**Overview of bulk modulus, band gap and density in crystals of space group R-3m**

This table lists the bulk modulus, band gap and density of 13 crystals of space group R-3m, as calculated with r2SCAN+rVV10 in VASP. No calculation is involved in the mean atomic mass, which is taken from the formula.

| crystal | mean atomic mass (u) | bulk modulus (GPa) | band gap (eV) | density (g/cm³) |
|---|---|---|---|---|
| ScGaN2 | 35.67 | 228 | 1.834 | 5.71 |
| GaInN2 | 53.14 | 212 | 1.072 | 8.05 |
| HfGeN2 | 69.78 | 178 | 0.319 | 9.19 |
| GeSnN2 | 54.84 | 165 | 0.000 | 7.10 |
| InAuO2 | 85.95 | 145 | 0.242 | 9.73 |
| InAgO2 | 63.67 | 131 | 0.696 | 7.22 |
| As | 74.92 | 44 | 0.000 | 5.67 |
| As2Te2Se | 96.80 | 36 | 0.584 | 6.02 |
| Sc2Te2Se | 84.82 | 33 | 0.459 | 5.10 |
| Bi2Te2Se | 150.43 | 31 | 0.503 | 7.55 |
| CoCl2 | 43.28 | 30 | 1.490 | 3.53 |
| SnPbBr4 | 107.59 | 17 | 2.349 | 5.20 |
| SnPbI4 | 138.92 | 14 | 2.219 | 5.54 |

Crystals with a higher bulk modulus mostly have a lower mean atomic mass. Compared with CoCl2, InAuO2 has the higher bulk modulus (145 GPa against 30 GPa), yet its mean atomic mass, at 85.95 u against 43.28 u, is higher. The 4 crystals that contain nitrogen have a mean bulk modulus of 196 GPa, the others one of 53 GPa. Bulk modulus ranges from 14 GPa for SnPbI4 to 228 GPa for ScGaN2.